# Overview of surface energy and mean nearest-neighbour distance for films with (001) faces

The table below gives the surface energy and mean nearest-neighbour distance of 12 films with (001) faces, all calculated with r2SCAN in the unnamed plane-wave code.

```
crystal        crystal structure    film  surface energy (J/m²)  mean nearest-neighbour distance (Å)
InP(001)               rock salt   8.2 Å                  0.502                                2.707
W4Mo3(001)                I4/mmm  11.0 Å                  4.325                                2.673
HfTa2Si6(001)               C222  13.3 Å                  2.499                                2.577
Ca2InN(001)                 Cmcm   7.5 Å                  0.707                                2.495
Al2Cu2Pt(001)               C2/m   4.5 Å                  1.722                                2.486
TiSi(001)                   Pnma  10.0 Å                  2.581                                2.456
FeNi(001)                   Pmma   8.6 Å                  2.103                                2.431
TiO2(001)               I4_1/amd   7.2 Å                  1.281                                1.929
GaBiO3(001)                 Pcca  19.8 Å                  1.416                                1.903
HfGeO4(001)               I4_1/a   8.0 Å                  1.178                                1.827
ZrSiO4(001)               I4_1/a  13.1 Å                  1.147                                1.729
PaC2(001)                 I4/mmm   6.1 Å                  1.731                                1.653
```

The surface energy is highest for W4Mo3(001), at 4.325 J/m², and lowest for InP(001), at 0.502 J/m². The mean nearest-neighbour distance does not follow the surface energy in any clear way in this set. The surface energy hardly differs between Al2Cu2Pt(001) (1.722 J/m²) and PaC2(001) (1.731 J/m²), whereas the mean nearest-neighbour distance does: 2.486 Å for Al2Cu2Pt(001), 1.653 Å for PaC2(001).